# Formation energy, density and volume per atom of crystals of space group Amm2 that contain silicon

For 12 crystals of space group Amm2 that contain silicon, formation energy, density and volume per atom were calculated with PBE using CP2K. The results are given below. PBE usually overestimates volumes slightly, so the densities come out slightly low.

```
crystal        formation energy (eV/atom)  density (g/cm³)  volume per atom (Å³)
Si4Ge3C                             0.265             3.78                18.775
SiGe7                               0.009             4.73                23.522
Zr3HfSi8                           −0.651             5.61                16.691
ZrMoSi2Ge2                         −0.240             6.69                16.081
VWSi3Ge                            −0.266             7.89                13.737
ZrWSi2Ge2                          −0.163             8.23                16.029
HfTaSi4                            −0.422             8.31                15.709
Ta2Si3Ge                           −0.344             9.48                15.145
Ni2PdPtRu2Si3                      −0.507             9.89                13.153
Ni2PtRu3Si3                        −0.476            10.02                12.893
Ni2Pd2Pt2Si3                       −0.559            10.73                13.833
PdPtSi                             −0.625            12.43                14.680
```

The largest value of volume per atom is found for SiGe7, the smallest for Ni2PtRu3Si3. The two values are 23.522 Å³ and 12.893 Å³. Crystals with a higher density mostly have a smaller volume per atom.

The tendency does not hold for Ta2Si3Ge compared with VWSi3Ge. Although the density of Ta2Si3Ge is higher (9.48 g/cm³ against 7.89 g/cm³), its volume per atom, 15.145 Å³, is larger than the 13.737 Å³ of VWSi3Ge. The mean atomic mass is 86.5 u for Ta2Si3Ge and 65.3 u for VWSi3Ge. This difference accounts for the higher density of Ta2Si3Ge, despite its larger volume per atom, because density equals mean atomic mass over volume per atom. PdPtSi and Ni2PdPtRu2Si3 also run counter to the tendency. Of the two, PdPtSi has the higher density (12.43 g/cm³ versus 9.89 g/cm³), while its volume per atom is larger (14.680 Å³ versus 13.153 Å³). The higher density of PdPtSi, relative to Ni2PdPtRu2Si3, is explained by mass alone. Its atoms weigh 109.9 u on average against 78.4 u, which more than compensates for the larger volume per atom of PdPtSi. For the subset of 3 crystals that contain nickel, the average volume per atom is 13.293 Å³. The complementary subset averages 16.708 Å³.